**Minimum direct gaps of crystals of space group P3m1**

This table summarises the minimum direct gaps of 15 crystals of space group P3m1. The values are not measured but were calculated with SCAN in VASP. The geometries were not optimised in this step, having previously been relaxed with PBEsol. The mean atomic mass given in the table is not a result of the calculations but follows directly from the formula.

```
crystal     mean atomic mass (u)  minimum direct gap (eV)
Al2GaIn3P6                  54.5                      1.1
Al2GaInP4                   45.3                      1.5
MgZnCd2O4                   47.3                      0.4
YAlN2                       36.0                      2.9
Al2BN3                      17.8                      4.6
ZnCdSe2                     83.9                      1.2
ScInN2                      46.9                      1.8
SrSnCO                      58.6                      0.8
Al2GaBN4                    23.8                      3.9
Sc2BN3                      23.8                      2.7
LaYS3                       64.8                      2.5
Al3SbAs2                    58.8                      1.1
InAlN2                      42.5                      1.3
ScAlN2                      25.0                      3.7
In2BN3                      47.1                      0.6
```

At the extremes of the table are Al2BN3, whose minimum direct gap of 4.6 eV is the largest minimum direct gap listed, and MgZnCd2O4, whose minimum direct gap of 0.4 eV is the smallest minimum direct gap. The table shows a broad inverse tendency: where the mean atomic mass is higher, the minimum direct gap is usually smaller. One departure concerns ZnCdSe2 and MgZnCd2O4. With a mean atomic mass of 83.9 u, ZnCdSe2 exceeds MgZnCd2O4 (47.3 u), while its minimum direct gap, at 1.2 eV, is larger than that of MgZnCd2O4, at 0.4 eV. The 8 crystals that contain nitrogen have a mean minimum direct gap of 2.7 eV, compared with 1.2 eV for the remainder. It should be borne in mind that such calculations cannot show whether every one of these crystals can be synthesised. Some are known only on paper.